# Calculated band gaps for crystals that contain hafnium

What follows is a table of band gaps for 10 crystals that contain hafnium, computed with LDA in GPAW. For the crystal structures, a relaxation with another method, PBEsol, was done first. Only the mean atomic mass is not a calculated value here. It is taken from the formula of each crystal.

```
crystal	mean atomic mass (u)	band gap (eV)
SrHfC3N6 (R3)	35	3.410
Hf3VO8 (C222)	60	0.000
ZrHfTiN3 (P3m1)	60	0.000
Hf2N2O (I4/mmm)	80	1.779
CaHfO3 (P4mm)	53	3.558
HfTi2Pb3O9 (Cm)	69	2.100
Hf2GaPt (Pmmm)	155	0.000
HfNi2Sb (P6_3/mmc)	104	0.000
HfTiO4 (P2_12_12)	48	2.695
ZrHf3S8 (P-4m2)	74	0.486
```

The mean atomic mass and the band gap mostly move in opposite directions here, with a higher mean atomic mass usually meaning a smaller band gap. Compare Hf2N2O with Hf3VO8: the mean atomic mass is 80 u for Hf2N2O and 60 u for Hf3VO8, so Hf2N2O has the higher mean atomic mass. Even so, its band gap of 1.779 eV is larger than the 0.000 eV of Hf3VO8.